The table below lists maximum shift of a host atom, defect formation energy and maximum gap near the Fermi level for 15 point defects in crystals that contain aluminium, calculated with r2SCAN in VASP 6.6.1.

```
crystal,crystal structure,defect,max. shift of a host atom (Å),defect formation energy (eV),max. gap near the Fermi level (eV)
ScAl2GaO6,R3,"Sc-on-Ga antisite, cell of 40 atoms",0.09,-4.1,5.414
AlGa2InSb4,R3m,"Al-on-Ga antisite (site 1 of 2), cell of 32 atoms",0.01,-0.1,0.348
Al3Ga2P5,Cm,"P vacancy (site 4 of 5), cell of 29 atoms",0.25,4.5,1.181
LuScAlInO6,R3,"In-on-Al antisite, cell of 40 atoms",0.23,4.0,4.049
Al5AsP4,Imm2,"P-on-Al antisite (next to 2 As and 2 P), cell of 30 atoms",0.10,3.3,1.174
NbAlO4,P2_12_12,"O vacancy (next to 1 Al and 2 Nb), cell of 23 atoms",0.21,6.7,2.182
AlIn2P3,P3m1,"Ar interstitial, cell of 25 atoms",1.52,4.7,0.429
Al3GaInP5,R3m,"H interstitial, cell of 31 atoms",0.33,2.0,0.966
Al2GaAs3,Cm,"As vacancy (site 3 of 6), cell of 35 atoms",0.48,4.2,0.759
Al2GaAs2P,P3m1,"P-on-Ga antisite, cell of 24 atoms",0.08,2.8,0.324
GaAlAs2,Cm,"As vacancy (site 4 of 4), cell of 31 atoms",0.43,4.4,1.014
Al4As3P,P-43m,"P vacancy, cell of 31 atoms",0.14,5.0,1.395
AlGaB4N6,Pm,"N vacancy (site 3 of 6), cell of 23 atoms",0.18,2.8,2.239
Al3Ga2Sb4P,R3m,"Sb-on-Al antisite (next to 3 P and 1 Sb), cell of 30 atoms",0.33,1.4,0.733
Al2GaInO6,Cm,"O vacancy (next to 2 Ga and 1 In), cell of 29 atoms",0.53,3.2,2.550
```

- The largest maximum gap near the Fermi level in the table belongs to the Sc-on-Ga antisite in ScAl2GaO6 (5.414 eV), the smallest to the P-on-Ga antisite in Al2GaAs2P (0.324 eV).
- In this set, defect formation energy does not follow maximum gap near the Fermi level in any clear way.
- Mean maximum gap near the Fermi level: 3.549 eV for the 4 crystals that contain oxygen, 0.960 eV for the remaining ones.

The energies are for neutral defects, and atoms added or removed are exchanged with the pure elements.